## Crystals that contain potassium compared by elastic constant C44 and effective hole mass

The table lists the elastic constant C44 and effective hole mass of 8 crystals that contain potassium, calculated with PBE in the unnamed code. The mean atomic mass depends only on the formula and is therefore not a calculated result.

| crystal | structure | mean atomic mass (u) | C44 (GPa) | hole mass (mₑ) |
|---|---|---|---|---|
| KGaF4 | I-4m2 | 30.8 | 4.66 | 4.297 |
| KAlF4 | I-4m2 | 23.7 | 1.60 | 4.200 |
| KBiO2 | R-3m | 70.0 | 29.53 | 2.489 |
| K3SI | R3 | 55.3 | 7.63 | 1.705 |
| K3IBr2 | P-3m1 | 67.3 | 9.32 | 1.536 |
| K3Na2Br5 | I4/mmm | 56.3 | 6.18 | 1.497 |
| KBa4P3O | I4/mcm | 77.5 | 17.30 | 0.828 |
| RbKSn2O3 | R-3m | 58.6 | 13.14 | 0.250 |

- The elastic constant C44 is highest for KBiO2 (29.53 GPa) and lowest for KAlF4 (1.60 GPa).
- For most crystals in the table, a higher mean atomic mass corresponds to a higher elastic constant C44.
- K3IBr2 has a higher mean atomic mass than RbKSn2O3 (67.3 u against 58.6 u), but its elastic constant C44 is lower (9.32 GPa against 13.14 GPa).
- Averaged over the 3 crystals that contain oxygen, the elastic constant C44 is 19.99 GPa, compared with 5.88 GPa for the remaining crystals.